**Effective electron mass, effective hole mass and band gap across crystals that contain selenium**

We calculated the effective electron mass, effective hole mass and band gap of 13 crystals that contain selenium with revTPSS, using VASP, and collect the values below. Structures used here come from earlier relaxations with PBE. Whether each of these crystals can actually be made is not settled by such calculations, and some are known only on paper.

| crystal | electron mass (mₑ) | hole mass (mₑ) | band gap (eV) |
|---|---|---|---|
| Cd3TeSeS (Imm2) | 0.076 | 0.20 | 0.6 |
| Zn7Te5Se2 (R3m) | 0.103 | 0.24 | 0.7 |
| Pb6Se5S (Cm) | 0.248 | 0.28 | 1.3 |
| CaSnSe2 (R-3m) | 0.210 | 0.29 | 1.0 |
| Ga2CdSe4 (I-4) | 0.146 | 0.33 | 1.5 |
| Sr4TeSe3 (Pm-3m) | 0.368 | 0.41 | 2.1 |
| Ba2Sr2TeSe3 (P4/mmm) | 0.388 | 0.44 | 2.0 |
| Li4SeS (R-3m) | 0.383 | 0.65 | 3.1 |
| Sc2Sb2Te3Se3 (Pm) | 0.446 | 0.67 | 0.4 |
| Cs2TeSe2 (Cmc2_1) | 0.498 | 1.71 | 0.9 |
| Cs4Te5Se (Cm) | 0.422 | 1.98 | 0.6 |
| Cs4TeSe5 (Cm) | 0.531 | 2.40 | 0.9 |
| Cs2Se3 (Cmc2_1) | 0.544 | 2.73 | 0.9 |

Cs2Se3 reaches the largest effective hole mass in the table (2.73 mₑ), while Cd3TeSeS has the smallest (0.20 mₑ). As the effective electron mass grows, the effective hole mass tends to grow with it, though not in every case. Pb6Se5S and Ga2CdSe4 go against this tendency. Pb6Se5S has the larger effective electron mass (0.248 mₑ against 0.146 mₑ), yet its effective hole mass, 0.28 mₑ, is smaller than that of Ga2CdSe4, 0.33 mₑ. Crystals that contain caesium (4 in the table) reach a mean effective hole mass of 2.21 mₑ, compared with 0.39 mₑ for the rest.